**Computed electron affinity, band gap and ionisation energy for films with (100) faces**

The 17 films with (100) faces in the table were treated with LDA in CP2K, and their electron affinity, band gap and ionisation energy are given as calculated. All structures were first relaxed with PBEsol and then used for these calculations.

<table>
<tr><th>crystal</th><th>crystal structure</th><th>film</th><th>electron affinity (eV)</th><th>band gap (eV)</th><th>ionisation energy (eV)</th></tr>
<tr><td>Sc2AlN3(100)</td><td>Cmc2_1</td><td>5.3 Å</td><td>2.32</td><td>0.88</td><td>3.2</td></tr>
<tr><td>Cs2S3(100)</td><td>Cmc2_1</td><td>15.1 Å</td><td>3.04</td><td>1.25</td><td>4.3</td></tr>
<tr><td>Te8Se(100)</td><td>C2</td><td>14.8 Å</td><td>4.44</td><td>0.53</td><td>5.0</td></tr>
<tr><td>GaIn3Te4(100)</td><td>I-42m</td><td>8.3 Å</td><td>4.71</td><td>0.41</td><td>5.1</td></tr>
<tr><td>Al2GaAs3(100)</td><td>I-4m2</td><td>6.0 Å</td><td>5.06</td><td>0.24</td><td>5.3</td></tr>
<tr><td>Na3VO4(100)</td><td>I-42m</td><td>12.5 Å</td><td>3.30</td><td>2.20</td><td>5.5</td></tr>
<tr><td>GaInP2(100)</td><td>Pmn2_1</td><td>8.0 Å</td><td>3.98</td><td>1.63</td><td>5.6</td></tr>
<tr><td>Zn5Se2S3(100)</td><td>C2</td><td>13.0 Å</td><td>4.42</td><td>1.28</td><td>5.7</td></tr>
<tr><td>GaAlN2(100)</td><td>P-4m2</td><td>7.9 Å</td><td>4.01</td><td>1.79</td><td>5.8</td></tr>
<tr><td>Ag2S(100)</td><td>Cmcm</td><td>9.3 Å</td><td>4.55</td><td>1.29</td><td>5.8</td></tr>
<tr><td>InAlN2(100)</td><td>Pmn2_1</td><td>6.6 Å</td><td>4.56</td><td>1.30</td><td>5.9</td></tr>
<tr><td>KLaTi2O6(100)</td><td>I-42m</td><td>10.9 Å</td><td>4.13</td><td>2.35</td><td>6.5</td></tr>
<tr><td>Ag5Br2Cl3(100)</td><td>Immm</td><td>3.9 Å</td><td>4.36</td><td>2.15</td><td>6.5</td></tr>
<tr><td>MgGeO3(100)</td><td>C2/m</td><td>16.0 Å</td><td>4.85</td><td>1.81</td><td>6.7</td></tr>
<tr><td>ZrO2(100)</td><td>Pca2_1</td><td>7.9 Å</td><td>4.25</td><td>3.46</td><td>7.7</td></tr>
<tr><td>TiGeO4(100)</td><td>Cmmm</td><td>9.6 Å</td><td>6.85</td><td>0.93</td><td>7.8</td></tr>
<tr><td>SiGeO4(100)</td><td>Cmmm</td><td>9.1 Å</td><td>5.81</td><td>2.36</td><td>8.2</td></tr>
</table>

ZrO2(100) has the largest band gap in the table, at 3.46 eV, and Al2GaAs3(100) the smallest, at 0.24 eV. Crystals with a larger band gap tend to have a higher ionisation energy as well.

Na3VO4(100) is an exception: its band gap is larger than that of TiGeO4(100) (2.20 eV against 0.93 eV), yet its ionisation energy is lower (5.5 eV against 7.8 eV). Splitting the table into the 6 crystals that contain oxygen and the rest gives a mean band gap of 2.19 eV for the first group and 1.16 eV for the second.